## Crystals of space group Fddd: shear modulus and lattice parameter b

Listed: shear modulus and lattice parameter b of 14 crystals of space group Fddd. All values were calculated with MACE-MPA-0 in MACE 0.3.16.

```
crystal	shear modulus (GPa)	b (Å)
HfSi2	87	8.568
SrMn2O4	36	9.379
RbRu2Ge2	28	10.750
In2Ru	37	8.881
Al2Ru	100	8.014
YHO	49	8.616
NbGe2	111	8.678
InHO	48	7.739
Rb2Pd3Te4	6	11.897
ScHO	64	7.915
K2Pd3Te4	4	11.551
LiAuTe	7	10.724
Ga2Ru	80	8.284
LaHO	32	9.255
```

A tendency is seen for the shear modulus to be lower in crystals whose lattice parameter b is larger. NbGe2 and InHO run against this. NbGe2 has the larger lattice parameter b (8.678 Å against 7.739 Å), but its shear modulus, 111 GPa, is higher than the 48 GPa of InHO.